Worked example: outward shift of the neighbours and maximum shift of a host atom of silicon vacancies in crystals that contain tin

The table below lists the outward shift of the neighbours and maximum shift of a host atom of 7 silicon vacancies in crystals that contain tin, all calculated with r2SCAN in the unnamed code.

```
crystal     crystal structure                                                defect  mean outward shift of neighbours (Å)  max. shift of a host atom (Å)
Si5Ge4Sn                 Imm2            Si vacancy (site 4 of 5), cell of 49 atoms                                  -0.6                          2.427
Si7Sn3                    R3m            Si vacancy (site 1 of 7), cell of 29 atoms                                  -0.6                          2.128
SnGeSiC                    Pm           Si vacancy (next to 4 Ge), cell of 23 atoms                                  -0.5                          1.624
SiGeSn                   P3m1  Si vacancy (next to 3 Si and 1 Sn), cell of 23 atoms                                  -0.5                          2.019
SiSn7                    P3m1                          Si vacancy, cell of 31 atoms                                  -0.4                          1.555
Si5GeSn2                   Cm            Si vacancy (site 3 of 3), cell of 31 atoms                                  -0.2                          0.622
Si5Ge3SnC3                 Cm            Si vacancy (site 1 of 5), cell of 23 atoms                                   0.2                          0.780
```

In most rows, the maximum shift of a host atom is smaller when the outward shift of the neighbours is larger. This is a tendency rather than a strict rule. Compare the Si vacancy in Si5Ge3SnC3 and the Si vacancy in Si5GeSn2. The Si vacancy in Si5Ge3SnC3 has the larger outward shift of the neighbours, 0.2 Å against -0.2 Å. But its maximum shift of a host atom, 0.780 Å, is larger than the 0.622 Å of the Si vacancy in Si5GeSn2.